With PBEsol in SIESTA 5.4.2, the band gap, effective electron mass and effective hole mass were calculated for 7 crystals that contain indium. The table collects the results. For the crystal structures, a prior relaxation with r2SCAN was used. Unlike the other columns, the mean atomic mass was not calculated but taken from the formula.

\begin{tabular}{lrrrrr}
\hline
crystal & structure & band gap (eV) & electron mass (mₑ) & hole mass (mₑ) & mean atomic mass (u) \\
\hline
In6FeOs & Pmn2\_1 & 0.3 & 0.8 & 1.242 & 116.9 \\
AlInAs2 & P-4m2 & 0.8 & 0.1 & 0.126 & 72.9 \\
ScIn3C3 & P6\_3/mmc & 0.5 & 0.1 & 0.183 & 60.8 \\
YInN2 & I4\_1/amd & 1.2 & 0.2 & 0.624 & 57.9 \\
ScAlGaIn3N6 & Cm & 1.1 & 0.2 & 0.494 & 47.5 \\
Sc2InN3 & P-3m1 & 0.7 & 0.5 & 0.406 & 41.1 \\
Sc3Al2InN6 & P1 & 1.3 & 0.5 & 0.575 & 32.3 \\
\hline
\end{tabular}

Crystals with a larger effective hole mass mostly have a larger effective electron mass as well, though the rule does not hold for every pair. One exception is YInN2: its effective hole mass is larger than that of Sc2InN3 (0.624 mₑ against 0.406 mₑ), yet its effective electron mass is smaller, at 0.2 mₑ against 0.5 mₑ. The largest effective hole mass in the table belongs to In6FeOs, at 1.242 mₑ, and the smallest to AlInAs2, at 0.126 mₑ.